**A table of effective hole mass, density, band gap and effective electron mass for crystals of space group P-6m2 that contain nitrogen**

The table lists the effective hole mass, density, band gap and effective electron mass of 6 crystals of space group P-6m2 that contain nitrogen, all calculated with PBE+D3(BJ) in VASP.

| crystal | hole mass (mₑ) | density (g/cm³) | band gap (eV) | electron mass (mₑ) |
|---|---|---|---|---|
| B4AsN3 | 0.08 | 2.91 | 0.398 | 0.1 |
| B6PN5 | 0.10 | 2.26 | 0.480 | 0.1 |
| CaInH2N | 1.78 | 2.93 | 0.546 | 0.1 |
| AlGa2N3 | 1.75 | 3.79 | 1.540 | 0.2 |
| Al6PN5 | 1.60 | 2.21 | 1.243 | 0.2 |
| AlGaB2N4 | 0.55 | 3.18 | 1.959 | 0.8 |

The effective electron mass and the band gap largely go together: a larger effective electron mass usually comes with a larger band gap. The 3 crystals that contain aluminium have a mean band gap of 1.581 eV, against 0.475 eV for the others.